**Calculated minimum direct gap and electron affinity for films with (10-10) faces**

This table collects calculated minimum direct gap and electron affinity for 9 films with (10-10) faces. The method throughout is HSE06@PBE, and the program is GPAW. All structures were first relaxed with PBEsol. Only then were the listed properties calculated, with a different method.

```
crystal         crystal structure             film  minimum direct gap (eV)  electron affinity (eV)
CdSe(10-10)              wurtzite           11.2 Å                      1.9                   4.281
Ga3As2P(10-10)             P6_3mc            6.8 Å                      1.8                   3.544
SiGe3(10-10)               P6_3mc  6.9 Å, H-capped                      1.7                   3.223
BN(10-10)                wurtzite           11.0 Å                      6.2                   1.986
BaSr2O3(10-10)              P-3m1           12.8 Å                      2.3                   1.898
Li3N(10-10)                P6/mmm           12.5 Å                      2.1                   1.763
SrCa2F6(10-10)              P-3m1           10.2 Å                      7.9                   1.199
BeO(10-10)               wurtzite           14.0 Å                      7.4                   1.081
K2GeF6(10-10)               P-3m1            4.9 Å                      8.1                   0.890
```

The electron affinity and the minimum direct gap tend to run in opposite directions here. Where the electron affinity is larger, the minimum direct gap is mostly smaller. CdSe(10-10) and SiGe3(10-10) show an exception. The electron affinity is larger for CdSe(10-10) (4.281 eV, against 3.223 eV for SiGe3(10-10)), yet the minimum direct gap of CdSe(10-10) is larger: 1.9 eV against 1.7 eV. BN(10-10) and Li3N(10-10) likewise go against the tendency. Of the two, BN(10-10) has the larger electron affinity (1.986 eV, compared with 1.763 eV for Li3N(10-10)), and still its minimum direct gap of 6.2 eV is larger than the 2.1 eV of Li3N(10-10).